Summary of elastic constant C44, formation energy, density and volume per atom for crystals that contain oxygen

For 11 crystals that contain oxygen we calculated the elastic constant C44, formation energy, density and volume per atom with SevenNet-l3i5+D3(BJ) in SevenNet 0.13.0. The values are set out in the following table.

```
crystal             C44 (GPa)  formation energy (eV/atom)  density (g/cm³)  volume per atom (Å³)
NaNbO3 (R3c)            30.75                     -2.4571             4.45                 12.24
LiCd5O3F5 (R3m)         17.79                     -1.7669             5.51                 15.32
Sr2ScBiO6 (P4/mmm)      44.60                     -2.4433             6.05                 14.41
MgScGaO4 (R3m)          69.57                     -2.7637             4.24                 11.36
YAl3O6 (R3)             95.16                     -3.1642             4.55                  9.69
CsNaI2O8 (R-3m)          3.80                     -0.7907             4.01                 18.57
HfTiZn2O6 (R3)          67.60                     -2.5330             6.86                 10.97
ScAlIn2O6 (R3)          79.48                     -2.4562             5.80                 11.38
AlInO3 (R32)            82.63                     -2.2864             5.89                 10.71
LuScBr2O2 (P4mm)         9.87                     -3.0002             6.09                 18.72
LaBiTe2O (P4/nmm)        9.08                     -1.5894             7.28                 28.26
```

On the whole, crystals with a higher elastic constant C44 have a smaller volume per atom. Compare ScAlIn2O6 with HfTiZn2O6: elastic constant C44 79.48 GPa against 67.60 GPa, volume per atom 11.38 Å³ against 10.97 Å³. Here the higher elastic constant C44 comes with a larger volume per atom, contrary to the tendency. Of the crystals listed, YAl3O6 has the highest elastic constant C44 (95.16 GPa) and CsNaI2O8 the lowest (3.80 GPa). Averaged over the 3 crystals that contain aluminium, the elastic constant C44 is 85.76 GPa. For the others the mean is 31.63 GPa.